Calculated work function, net spin moment per atom and density of states near the Fermi level for films with (001) faces

For 11 films with (001) faces, the work function, net spin moment per atom and density of states near the Fermi level were computed at the LDA level with CP2K 2026.2. The table gives the results. Before these calculations, all structures were relaxed with a different method, PBEsol.

```json
[
  {"crystal": "Ni(001)", "crystal structure": "fcc", "film": "3.5 Å", "work function (eV)": 5.159, "net moment per atom (μB)": 0.72, "DOS within 0.2 eV of the Fermi level (states/eV per atom)": 1.753},
  {"crystal": "Fe(001)", "crystal structure": "bcc", "film": "4.3 Å", "work function (eV)": 3.398, "net moment per atom (μB)": 2.83, "DOS within 0.2 eV of the Fermi level (states/eV per atom)": 1.172},
  {"crystal": "Co3Se4(001)", "crystal structure": "C2/m", "film": "10.6 Å", "work function (eV)": 5.031, "net moment per atom (μB)": 0.00, "DOS within 0.2 eV of the Fermi level (states/eV per atom)": 0.929},
  {"crystal": "CoCu2(001)", "crystal structure": "I4/mmm", "film": "11.0 Å", "work function (eV)": 4.959, "net moment per atom (μB)": 0.56, "DOS within 0.2 eV of the Fermi level (states/eV per atom)": 0.924},
  {"crystal": "FeGe(001)", "crystal structure": "P2_13", "film": "4.6 Å", "work function (eV)": 4.592, "net moment per atom (μB)": 1.04, "DOS within 0.2 eV of the Fermi level (states/eV per atom)": 0.858},
  {"crystal": "Fe4B3(001)", "crystal structure": "C2/c", "film": "11.1 Å", "work function (eV)": 4.673, "net moment per atom (μB)": 0.96, "DOS within 0.2 eV of the Fermi level (states/eV per atom)": 0.639},
  {"crystal": "MnGe(001)", "crystal structure": "P2_13", "film": "4.7 Å", "work function (eV)": 4.196, "net moment per atom (μB)": 1.29, "DOS within 0.2 eV of the Fermi level (states/eV per atom)": 0.632},
  {"crystal": "Mn2ZnS3(001)", "crystal structure": "Immm", "film": "21.4 Å", "work function (eV)": 3.906, "net moment per atom (μB)": 1.49, "DOS within 0.2 eV of the Fermi level (states/eV per atom)": 0.484},
  {"crystal": "MnS2(001)", "crystal structure": "Fd-3m", "film": "9.3 Å", "work function (eV)": 5.430, "net moment per atom (μB)": 0.91, "DOS within 0.2 eV of the Fermi level (states/eV per atom)": 0.411},
  {"crystal": "FeB(001)", "crystal structure": "Pnma", "film": "4.0 Å", "work function (eV)": 4.941, "net moment per atom (μB)": 1.00, "DOS within 0.2 eV of the Fermi level (states/eV per atom)": 0.380},
  {"crystal": "FeB4(001)", "crystal structure": "Pnnm", "film": "9.0 Å", "work function (eV)": 5.648, "net moment per atom (μB)": 0.07, "DOS within 0.2 eV of the Fermi level (states/eV per atom)": 0.267}
]
```

The net spin moment per atom is largest for Fe(001) at 2.83 μB and smallest for Co3Se4(001) at 0.00 μB. The table shows a tendency for the work function to drop as the net spin moment per atom rises. MnS2(001) and Co3Se4(001) go against this tendency. MnS2(001) has the larger net spin moment per atom (0.91 μB against 0.00 μB), yet its work function, 5.430 eV, is larger than that of Co3Se4(001), 5.031 eV.